**Results for point defects in crystals that contain oxygen: maximum atomic spin moment and maximum gap near the Fermi level**

Below you find the maximum atomic spin moment and maximum gap near the Fermi level for 7 point defects in crystals that contain oxygen. The numbers are calculated values. We used MS2 in GPAW. The geometry of each crystal was relaxed earlier, using PBEsol.

| crystal | crystal structure | defect | max. spin moment of an atom (μB) | max. gap near the Fermi level (eV) |
|---|---|---|---|---|
| Si3GeO8 | P-4 | As-doped, cell of 24 atoms | 0.322 | 1.8 |
| Hf2TiVO8 | Cm | 12.5% N | 0.000 | 1.9 |
| HfTi3O8 | P2/m | 12.5% Cl | 0.359 | 2.2 |
| KAlGeO4 | P31c | 25% Si | 0.180 | 2.3 |
| ZrO2 | P2_1/c | Zr vacancy, cell of 23 atoms | 0.471 | 2.6 |
| RbSn2P3O12 | R-3 | Bi-doped, cell of 36 atoms | 0.171 | 2.7 |
| CsReO4 | I4_1/amd | W-doped, cell of 24 atoms | 0.164 | 3.8 |

In this table, the maximum atomic spin moment and the maximum gap near the Fermi level show no clear relation. Of all crystals here, W-doped CsReO4 has the largest maximum gap near the Fermi level: 3.8 eV. As-doped Si3GeO8 has the smallest maximum gap near the Fermi level: 1.8 eV.